The bulk modulus, Debye temperature and density given here for 11 crystals of space group R-3m come from SevenNet-l3i5 calculations in SevenNet.

```
crystal     bulk modulus (GPa)  elastic Debye temperature (K)  density (g/cm³)
Ti2Co3Ir3                  231                            345           13.190
Ir3Sn2S2                   108                            223           11.245
Hf5SiN8                    204                            376            9.839
Pd3Bi2O2                    86                            189            9.611
MgPtO2                     136                            341            8.852
Gd2PSe                      69                            272            7.206
Y4ZrHf3O14                 169                            508            6.833
Zr2CO                      200                            485            6.771
NbV2B6                     295                            837            5.657
LiMg2Au                     43                            175            5.609
SrSnF4                      68                            311            4.648
```

A higher bulk modulus tends to go with a higher Debye temperature. Ti2Co3Ir3 and Y4ZrHf3O14 run against the tendency. Ti2Co3Ir3 has the higher bulk modulus, 231 GPa against 169 GPa, yet the lower Debye temperature, 345 K against 508 K. The bulk modulus ranges from 43 GPa for LiMg2Au to 295 GPa for NbV2B6.